# Calculated elastic constant C44 and mean nearest-neighbour distance of crystals of space group I4/mmm

This table contains elastic constant C44 and mean nearest-neighbour distance of 8 crystals of space group I4/mmm. The values come from PET-OMAD-S calculations run in UPET. Unlike the other columns, the mean atomic mass does not come from the calculations but from the formula.

```
crystal   C44 (GPa)  mean atomic mass (u)  mean nearest-neighbour distance (Å)
Na                6                 22.99                                3.611
AlTl5Bi6         12                191.90                                3.377
Sn5Te4Se          9                118.29                                3.069
ScAg2            56                 86.90                                2.876
SrAl2Ag2         25                 71.46                                2.780
TaW2             99                182.88                                2.741
TaPd2            85                131.26                                2.722
TaNb2P3          15                 76.61                                2.460
```

The elastic constant C44 ranges from 6 GPa for Na to 99 GPa for TaW2. The data show a tendency for mean nearest-neighbour distance to decrease as elastic constant C44 increases: entries with a higher elastic constant C44 mostly have a smaller mean nearest-neighbour distance. Compared with TaNb2P3, ScAg2 has a higher elastic constant C44 (56 GPa against 15 GPa) but a larger mean nearest-neighbour distance (2.876 Å against 2.460 Å), contrary to the tendency. Separating the 3 crystals that contain tantalum from the others gives mean elastic constants C44 of 66 GPa and 22 GPa, respectively.